We ran r2SCAN+rVV10 calculations in VASP 6.6.1 on 10 crystals that contain oxygen and collected their band gap and maximum atomic spin moment in the table below. The atomic positions and cell shapes used here were obtained earlier with PBE.

| crystal | structure | band gap (eV) | max. spin moment of an atom (μB) |
|---|---|---|---|
| VAsO4 | Cmcm | 0.691 | 1.86 |
| V2O3 | R-3c | 0.000 | 1.88 |
| Nb3VO8 | P2/m | 0.000 | 1.96 |
| ScFeO3 | R3c | 1.220 | 4.11 |
| Ca2FeSbO6 | P2_1/m | 0.508 | 4.13 |
| Ba2TaFeO6 | Fm-3m | 1.172 | 4.13 |
| TiMnO3 | R-3 | 1.850 | 4.43 |
| YMn2O4 | R-3m | 0.000 | 4.46 |
| MnZnO2 | I4_1/amd | 0.000 | 4.53 |
| GdAlO3 | R-3c | 4.347 | 6.76 |

Plotting the band gap against the maximum atomic spin moment for this set gives no clear pattern.